### Table of minimum direct gap, electron affinity and surface energy for films that contain nitrogen

We ran PBE calculations in VASP for 10 films that contain nitrogen. The table shows the resulting minimum direct gap, electron affinity and surface energy.

| crystal | crystal structure | film | minimum direct gap (eV) | electron affinity (eV) | surface energy (J/m²) |
|---|---|---|---|---|---|
| GaInN2(11-20) | P3m1 | 5.1 Å | 0.6 | 4.71 | 1.306 |
| Ga2AsN(11-20) | R3m | 5.4 Å | 0.6 | 4.59 | 0.388 |
| Sc2InN3(110) | I4/mmm | 9.2 Å | 1.0 | 3.02 | 0.945 |
| AlGa2P2N(100) | Imm2 | 3.6 Å | 1.1 | 4.15 | 0.611 |
| Sc2AlIn2N5(010) | Imm2 | 6.8 Å | 1.2 | 2.92 | 0.880 |
| GaN(110) | zinc blende | 9.6 Å | 1.5 | 4.31 | 1.704 |
| Li2HfN2(10-11) | P-3m1 | 5.0 Å | 1.6 | 1.25 | 1.311 |
| Ge2N2O(110) | Imm2 | 5.9 Å | 1.8 | 5.04 | 1.437 |
| AlBN2(010) | Cm | 8.2 Å | 2.1 | 2.74 | 1.342 |
| Lu2Si3N4O3(100) | P-42_1m | 3.8 Å | 2.5 | 2.84 | 1.656 |

Where the minimum direct gap is larger, the surface energy is usually higher too. The tendency does not hold for AlBN2(010) compared with GaN(110). AlBN2(010) has the larger minimum direct gap, 2.1 eV against 1.5 eV. Its surface energy of 1.342 J/m² is still lower than the 1.704 J/m² of GaN(110).

The comparison of AlGa2P2N(100) with GaInN2(11-20) gives one more exception. Here AlGa2P2N(100) has the larger minimum direct gap of the two, at 1.1 eV compared with 0.6 eV. But AlGa2P2N(100) has a lower surface energy, at 0.611 J/m² compared with 1.306 J/m² for GaInN2(11-20). The highest surface energy in the table belongs to GaN(110), at 1.704 J/m². The lowest belongs to Ga2AsN(11-20), at 0.388 J/m².